## Values of band gaps for crystals that contain caesium

Here 6 crystals that contain caesium are listed with band gaps. These values were calculated in ABINIT with AM05. Relaxation of the structures was done separately, with r2SCAN. Unlike the other columns, the mean atomic mass follows directly from the formula.

```
crystal,structure,band gap (eV),mean atomic mass (u)
Cs2Sn2IBr4Cl,P4/mmm,0.5,98.52
Cs2SnSe3,C2/m,1.8,103.57
Cs3LuBr6,Fm-3m,4.2,105.31
CsSnIBr2,P4/mmm,0.3,107.67
CsPbBr3,Pnma,2.9,115.96
Cs2PbSe3,C2/m,1.1,118.32
```

No clear link between the mean atomic mass and the band gap appears in these data. Crystals that contain tin number 3. Their band gap averages 0.9 eV. The rest average 2.7 eV. At 4.2 eV, Cs3LuBr6 has the largest band gap in the table. At the other end stands CsSnIBr2, with 0.3 eV.